### Results for point defects in crystals that contain sulfur: maximum atomic spin moment and gap between filled and empty levels

The table lists maximum atomic spin moment and gap between filled and empty levels for 11 point defects in crystals that contain sulfur, calculated with PBEsol in VASP 6.6.1.

| crystal | crystal structure | defect | max. spin moment of an atom (μB) | gap between filled and empty levels (eV) |
|---|---|---|---|---|
| Sb2S3 | – | Sb-on-S antisite (1-fold site), sheet, cell of 30 atoms | 0.19 | 0.14 |
| BaNa4S2I2 | P4/mmm | 25% Te | 0.26 | 0.00 |
| ZnCdC4S4N4 | I-4 | N-on-S antisite, cell of 28 atoms | 0.35 | 0.29 |
| TiSeS | – | 14.3% Fe, sheet | 1.38 | 0.32 |
| CuInS2 | I-42d | Ru-doped, cell of 40 atoms | 1.57 | 0.00 |
| NaS | P6_3/mmc | P-doped, +1% biaxial strain in the (0001) plane, cell of 32 atoms | 0.24 | 0.00 |
| CuCSN | R3m | 25% Co | 1.52 | 0.31 |
| KCrAs2S7 | C2 | Te-doped, cell of 33 atoms | 2.68 | 0.38 |
| BaCSNCl | P2_1/m | C-on-N antisite, cell of 30 atoms | 0.20 | 0.30 |
| MoS2 | – | 7.14% Cl, sheet | 0.23 | 0.00 |
| Bi2S3 | – | Sb-doped, sheet, cell of 30 atoms | 0.23 | 0.37 |

The mean gap between filled and empty levels is 0.30 eV among the 3 crystals that contain carbon and 0.15 eV among the rest. Within this set, gap between filled and empty levels does not follow maximum atomic spin moment in any clear way.